# Results for crystals of space group Cmmm: volumes per atom

For 7 crystals of space group Cmmm, the volumes per atom were calculated with MACE-MPA-0 using MACE, and the results are given below. The column for the mean atomic mass is derived from the chemical formula of each crystal.

<table>
<tr><th>crystal</th><th>mean atomic mass (u)</th><th>volume per atom (Å³)</th></tr>
<tr><td>HfMoSe4</td><td>98.39</td><td>24.2</td></tr>
<tr><td>TaGa</td><td>125.34</td><td>16.8</td></tr>
<tr><td>ZrHfTi6Si8</td><td>48.85</td><td>15.3</td></tr>
<tr><td>LiZn</td><td>36.16</td><td>15.2</td></tr>
<tr><td>YScIn2N4</td><td>52.44</td><td>13.1</td></tr>
<tr><td>YScGa2N4</td><td>41.17</td><td>11.8</td></tr>
<tr><td>YScAl2N4</td><td>30.48</td><td>11.2</td></tr>
</table>

At the upper end of the range of volume per atom lies HfMoSe4 with 24.2 Å³. At the lower end lies YScAl2N4 with 11.2 Å³. The mean atomic mass and the volume per atom largely increase together: the larger the volume per atom, the higher the mean atomic mass in most cases. One deviation is found for HfMoSe4 and TaGa. The volume per atom is 24.2 Å³ for HfMoSe4 and 16.8 Å³ for TaGa, while the mean atomic mass is 98.39 u and 125.34 u, so the mean atomic mass of HfMoSe4 is lower despite its larger volume per atom. Averaged over the 3 crystals that contain nitrogen, the volume per atom is 12.0 Å³. For the other crystals the average is 17.9 Å³. For the series YScAl2N4 11.2 Å³, YScGa2N4 11.8 Å³, YScIn2N4 13.1 Å³, where only one element changes down its group, the volume per atom is found to increase monotonically.